The table lists bulk modulus and maximum zone-centre phonon frequency without LO shift for 10 crystals that contain indium. All values were calculated with PBE in VASP.

```
crystal	bulk modulus (GPa)	max. phonon at Γ, no LO shift (cm⁻¹)
Al2InN3 (Immm)	210.00	646.09
In2AsP (I-42d)	53.57	301.02
In3SbP2 (Imm2)	49.97	301.37
Ga2In3Sb4As (R3m)	41.21	221.64
ScAlIn2N4 (P2/m)	186.09	617.29
In3SbAs2 (P3m1)	43.67	199.56
ScInSe3 (P6_3/mmc)	54.42	294.06
InCuO2 (P6_3/mmc)	119.82	677.60
Al2In3As4P (R3m)	57.07	360.93
AlIn2SbP2 (I-4m2)	56.05	363.21
```

InCuO2 has the highest maximum zone-centre phonon frequency without LO shift, at 677.60 cm⁻¹. In3SbAs2 has the lowest, at 199.56 cm⁻¹. Sort the crystals by maximum zone-centre phonon frequency without LO shift. The bulk modulus then mostly rises along the list. So a higher maximum zone-centre phonon frequency without LO shift tends to go with a higher bulk modulus.

The tendency does not hold for In3SbP2 and ScInSe3. The maximum zone-centre phonon frequency without LO shift is 301.37 cm⁻¹ for In3SbP2 and 294.06 cm⁻¹ for ScInSe3. The bulk modulus is 49.97 GPa for In3SbP2 and 54.42 GPa for ScInSe3, so lower for In3SbP2. The mean maximum zone-centre phonon frequency without LO shift is 270.79 cm⁻¹ for the 4 crystals that contain arsenic, and 483.27 cm⁻¹ for the others.